# Table of surface energy and mean nearest-neighbour distance for films with (010) faces that contain nitrogen

The table lists surface energy and mean nearest-neighbour distance for 14 films with (010) faces that contain nitrogen. I calculated every value with PET-MAD-S 1.6, running UPET.

| crystal | crystal structure | film | surface energy (J/m²) | mean nearest-neighbour distance (Å) |
|---|---|---|---|---|
| AlBAsN(010) | Cm | 3.9 Å | 1.65 | 1.671 |
| Ge2SiN4(010) | P2_1/m | 4.5 Å | 2.57 | 1.724 |
| AlGa3PN3(010) | Cm | 5.0 Å | 1.15 | 1.925 |
| WMo3N2(010) | Imm2 | 6.4 Å | 2.28 | 2.086 |
| Ba2ZnAsN(010) | P2_1/m | 6.2 Å | 0.88 | 2.234 |
| ZnSiN2(010) | Pna2_1 | 6.3 Å | 2.13 | 1.749 |
| Zr3TiN2(010) | Amm2 | 15.4 Å | 2.30 | 2.177 |
| AlBN2(010) | Pmn2_1 | 5.0 Å | 6.00 | 1.630 |
| ZrWN2O2(010) | Pc | 15.3 Å | 0.60 | 1.921 |
| AlB2N3(010) | Cm | 7.9 Å | 1.52 | 1.524 |
| Ta2Nb3N5(010) | Amm2 | 14.8 Å | 3.46 | 2.175 |
| Zr3CN2(010) | Immm | 6.9 Å | 1.66 | 2.254 |
| Ga2AsN(010) | Cm | 16.0 Å | 0.60 | 2.063 |
| HfTi3N2(010) | Amm2 | 10.4 Å | 2.33 | 2.079 |

As far as this table goes, knowing the mean nearest-neighbour distance tells you little about the surface energy. Taking the 3 crystals that contain arsenic, the mean surface energy is 1.04 J/m², against 2.36 J/m² for the rest.